## Computed Young's modulus, elastic constant C13 and lattice parameter a of crystals of space group P6_222

For 6 crystals of space group P6_222, the Young's modulus, elastic constant C13 and lattice parameter a given below were calculated with PBEsol using VASP 6.6.1.

| crystal | Young's modulus (GPa) | C13 (GPa) | a (Å) |
|---|---|---|---|
| CrSi2 | 397 | 111.78 | 4.367 |
| MoSi2 | 385 | 130.84 | 4.576 |
| WSi2 | 386 | 150.28 | 4.578 |
| NbSi2 | 353 | 82.54 | 4.769 |
| WSn2 | 192 | 101.00 | 5.175 |
| WPb2 | 103 | 89.92 | 5.458 |

- Of all entries, CrSi2 has the highest Young's modulus (397 GPa) and WPb2 has the lowest (103 GPa).
- A higher Young's modulus tends to go with a smaller lattice parameter a in this table.
- The tendency does not hold for WSi2 and MoSi2. Although WSi2 has the higher Young's modulus, 386 GPa compared with 385 GPa, its lattice parameter a of 4.578 Å is larger than the 4.576 Å of MoSi2.
- Along CrSi2 397 GPa, MoSi2 385 GPa, WSi2 386 GPa, where one element is replaced by the next in its group, the Young's modulus follows no steady direction.
- The 3 crystals that contain tungsten have a mean Young's modulus of 227 GPa, the others one of 378 GPa.